Crystals that contain gallium: density, volume per atom and formation energy

For 13 crystals that contain gallium, the density, volume per atom and formation energy were computed with PET-OMat-S, using UPET. The results are given in the table. No calculation was needed for the mean atomic mass, since it follows from the formula.

<table>
<tr><th>crystal</th><th>structure</th><th>density (g/cm³)</th><th>mean atomic mass (u)</th><th>volume per atom (Å³)</th><th>formation energy (eV/atom)</th></tr>
<tr><td>Al2GaBN4</td><td>Cm</td><td>4.082</td><td>23.8</td><td>9.69</td><td>-0.9448</td></tr>
<tr><td>Al2Ga2SbAs2P</td><td>P2</td><td>4.210</td><td>62.0</td><td>24.46</td><td>-0.3311</td></tr>
<tr><td>Al3Ga2Sb5</td><td>Imm2</td><td>4.567</td><td>82.9</td><td>30.15</td><td>-0.1434</td></tr>
<tr><td>MgGaN</td><td>P4/nmm</td><td>4.614</td><td>36.0</td><td>12.96</td><td>-0.4740</td></tr>
<tr><td>GaIn3AsP3</td><td>Pmm2</td><td>4.690</td><td>72.8</td><td>25.76</td><td>-0.2529</td></tr>
<tr><td>Y2ScAl2GaN6</td><td>C2</td><td>5.193</td><td>35.9</td><td>11.47</td><td>-1.1597</td></tr>
<tr><td>Ga8Sb3As4N</td><td>P3m1</td><td>5.221</td><td>77.3</td><td>24.59</td><td>-0.1016</td></tr>
<tr><td>Ga4InSb4As</td><td>R3m</td><td>5.275</td><td>95.6</td><td>30.09</td><td>-0.1326</td></tr>
<tr><td>GaInSbAs</td><td>I-4m2</td><td>5.289</td><td>95.3</td><td>29.92</td><td>-0.1642</td></tr>
<tr><td>GaBSb2</td><td>R3m</td><td>5.633</td><td>81.0</td><td>23.88</td><td>0.2917</td></tr>
<tr><td>Ga4BiAs3</td><td>Pmm2</td><td>5.678</td><td>89.1</td><td>26.05</td><td>-0.2022</td></tr>
<tr><td>GaCd6Bi</td><td>R-3m</td><td>7.887</td><td>119.1</td><td>25.08</td><td>0.0799</td></tr>
<tr><td>Al2GaPtRu2</td><td>Cmmm</td><td>10.346</td><td>86.8</td><td>13.93</td><td>-0.7094</td></tr>
</table>

Looking at the volume per atom column, the largest value is 30.15 Å³ for Al3Ga2Sb5 and the smallest is 9.69 Å³ for Al2GaBN4. The mean atomic mass and the volume per atom tend to go together in this table: a higher mean atomic mass usually comes with a larger volume per atom. The trend does not hold for GaCd6Bi and Al3Ga2Sb5. The mean atomic mass is 119.1 u for GaCd6Bi and 82.9 u for Al3Ga2Sb5, while the volume per atom is 25.08 Å³ and 30.15 Å³ respectively, so the volume per atom of GaCd6Bi is smaller. The 4 crystals that contain nitrogen have a mean volume per atom of 14.68 Å³, compared with 25.48 Å³ for the others. A word of caution: calculations like these cannot show whether all of these crystals can be made, and a few of them exist only on paper.